Point defects in crystals that contain vanadium and their calculated maximum shift of a host atom, outward shift of the neighbours, defect formation energy and density of states near the Fermi level

Calculations with PBEsol in the unnamed plane-wave code provide the maximum shift of a host atom, outward shift of the neighbours, defect formation energy and density of states near the Fermi level of the 10 point defects in crystals that contain vanadium compiled below.

\begin{tabular}{lrrrrrr}
\hline
crystal & crystal structure & defect & max. shift of a host atom (Å) & mean outward shift of neighbours (Å) & defect formation energy (eV) & DOS within 0.4 eV of the Fermi level (states/eV per atom) \\
\hline
NbVC2 & P-6m2 & V vacancy, cell of 35 atoms & 0.234 & 0.21 & 4.614 & 0.636 \\
Ta3V3B4 & P2/m & B vacancy (site 1 of 2), cell of 29 atoms & 0.120 & 0.12 & 3.094 & 0.453 \\
Ti2VCN2 & P3m1 & N vacancy (next to 6 Ti), cell of 23 atoms & 0.059 & 0.05 & 2.844 & 0.474 \\
ZrVN2 & P-3m1 & Zr vacancy, −4.5\% biaxial strain in the (0001) plane, cell of 35 atoms & 0.127 & 0.05 & 2.071 & 0.528 \\
VNi2 & Immm & V-on-Ni antisite, cell of 27 atoms & 0.144 & 0.01 & 1.841 & 0.946 \\
ZrV2 & cubic Laves & Zr-on-V antisite, cell of 24 atoms & 0.140 & 0.14 & 0.444 & 1.646 \\
TaVC2 & P4/mmm & V-on-Ta antisite, cell of 32 atoms & 0.072 & -0.04 & 0.282 & 0.487 \\
NbVN2 & Pmm2 & V-on-Nb antisite, cell of 32 atoms & 0.050 & -0.04 & -0.075 & 0.186 \\
VMoB4 & Pmmm & B vacancy (site 2 of 2), cell of 23 atoms & 0.045 & -0.03 & -0.277 & 0.391 \\
Nb2VSi6 & C222 & Nb-on-V antisite, cell of 36 atoms & 0.056 & 0.04 & -0.324 & 0.358 \\
\hline
\end{tabular}

A higher defect formation energy generally goes with a larger outward shift of the neighbours in this set. The tendency does not hold for the V-on-Ta antisite in TaVC2 relative to the Nb-on-V antisite in Nb2VSi6: with 0.282 eV against -0.324 eV, the V-on-Ta antisite in TaVC2 has the higher defect formation energy, but its outward shift of the neighbours of -0.04 Å is smaller than that of the Nb-on-V antisite in Nb2VSi6, 0.04 Å. The defects are neutral, and their energies refer to atoms exchanged with the pure elements.